Take 9 crystals with the Heusler structure. Their density of states near the Fermi level and lattice parameter a, as listed below, were obtained from optB88-vdW calculations in SIESTA 5.4.2. The mean atomic mass needs no calculation of this kind. You can read it off the formula.

| crystal | mean atomic mass (u) | DOS within 0.2 eV of the Fermi level (states/eV per atom) | a (Å) |
|---|---|---|---|
| TiAlAu2 | 117 | 0.57 | 6.46 |
| NbAlW2 | 122 | 0.92 | 6.40 |
| NbAlRu2 | 81 | 0.08 | 6.21 |
| Al2PtIr | 110 | 0.59 | 6.14 |
| Ni2PdSn | 86 | 0.63 | 6.13 |
| BePt2Ge | 118 | 0.54 | 6.10 |
| Al2RhIr | 87 | 0.37 | 6.05 |
| Al2CuIr | 77 | 0.36 | 6.04 |
| Al2CoIr | 76 | 0.47 | 5.91 |

Put the lattice parameter a next to the mean atomic mass. Where the lattice parameter a is larger, the mean atomic mass is mostly higher as well. Not every pair follows this. For NbAlRu2, the lattice parameter a is 6.21 Å, above the 6.10 Å of BePt2Ge. But the mean atomic mass of NbAlRu2 is 81 u, which is lower than the 118 u of BePt2Ge.